This table holds the calculated net spin moments per atom of 8 crystals of space group Pmmm. The calculations were done in GPAW at the PBE+U level. For the geometry, we used structures that had already been relaxed with PBEsol. No calculation is involved in the mean atomic mass. It is fixed by the formula.

```
crystal    net moment per atom (μB)  mean atomic mass (u)
Ta2NbVS8                      0.158                 63.52
Ta2NbVO8                      0.180                 52.81
HfNb2VO8                      0.182                 45.27
Ta2NbVSe8                     0.182                 94.79
HfNbV2O8                      0.250                 41.77
HfV3O8                        0.250                 38.28
CdFePb2O4                     0.487                 80.83
CaFePb2O4                     0.495                 71.79
```

The net spin moment per atom is largest for CaFePb2O4 (0.495 μB) and smallest for Ta2NbVS8 (0.158 μB). The net spin moment per atom does not follow the mean atomic mass in any clear way in this set. The series Ta2NbVO8 0.180 μB, Ta2NbVS8 0.158 μB, Ta2NbVSe8 0.182 μB shows no steady trend in the net spin moment per atom as the element moves down the group.

These calculations say nothing about whether every crystal here can be made, and some are known only on paper.